# Calculated band gap and elastic constant C33 for crystals that contain barium

The table lists band gap and elastic constant C33 for 13 crystals that contain barium. All values were calculated with PBEsol in GPAW. Calculations of this kind leave one question open: can all these crystals be made? Some exist only on paper.

```
crystal             band gap (eV)  C33 (GPa)
BaSrHf2O6 (P4/mmm)          3.592      362.3
Ba2HfO4 (I4/mmm)            3.369      207.6
BaSrTiO4 (I4mm)             1.928      202.5
BaAg2S2 (P-3m1)             0.790      105.0
Ba3Ge2 (P4_32_12)           0.373       61.2
Ba3Si2 (P4_32_12)           0.365       63.0
BaPb2 (CdI2 type)           0.000       37.1
BaNa2BrN (P4/mmm)           0.000       71.0
BaTe2S (P-42_1m)            0.000       45.6
BaSi2 (P-3m1)               0.000       75.5
BaMg4 (I4/mmm)              0.000       38.6
Ba2SrSi6 (P-3m1)            0.000       71.7
Ba2AuPtAs2 (P-6m2)          0.000       89.0
```

The highest elastic constant C33 in the table belongs to BaSrHf2O6. The lowest belongs to BaPb2. There is a tendency here. A higher elastic constant C33 mostly means a larger band gap.

Ba2AuPtAs2 and Ba3Ge2 are one exception. The elastic constant C33 of Ba2AuPtAs2 is higher (89.0 GPa against 61.2 GPa). But its band gap is smaller (0.000 eV against 0.373 eV). A further exception is BaSi2 compared with Ba3Si2. BaSi2 has a higher elastic constant C33 (75.5 GPa vs. 63.0 GPa), but its band gap is smaller (0.000 eV vs. 0.365 eV).